## Density of states near the Fermi level and mean nearest-neighbour distance of crystals of space group Pm-3n

For 7 crystals of space group Pm-3n, the density of states near the Fermi level and mean nearest-neighbour distance were obtained from PBEsol calculations carried out in the unnamed plane-wave code, and the results are compiled below. Mean atomic masses were obtained from the formulae rather than from the calculations.

```
crystal  mean atomic mass (u)  DOS within 0.2 eV of the Fermi level (states/eV per atom)  mean nearest-neighbour distance (Å)
V3Cu                       54                                                        1.6                                2.393
V3Pt                       87                                                        1.3                                2.447
V3Ni                       53                                                        1.5                                2.373
Cr3Ga                      56                                                        0.7                                2.334
Mo3Ge                      90                                                        0.5                                2.527
V3Pd                       65                                                        1.6                                2.445
Ti3Sb                      66                                                        1.6                                2.652
```

Crystals with a higher mean atomic mass tend to show a larger mean nearest-neighbour distance as well. One counterexample is found in V3Pt, whose mean atomic mass is higher than that of Ti3Sb (87 u against 66 u) while its mean nearest-neighbour distance is smaller (2.447 Å against 2.652 Å). The upper end of the mean nearest-neighbour distance range is occupied by Ti3Sb (2.652 Å) and the lower end by Cr3Ga (2.334 Å). A steady rise in mean nearest-neighbour distance is observed along the series V3Ni 2.373 Å, V3Pd 2.445 Å, V3Pt 2.447 Å, in which one element is exchanged for successively heavier members of the same group.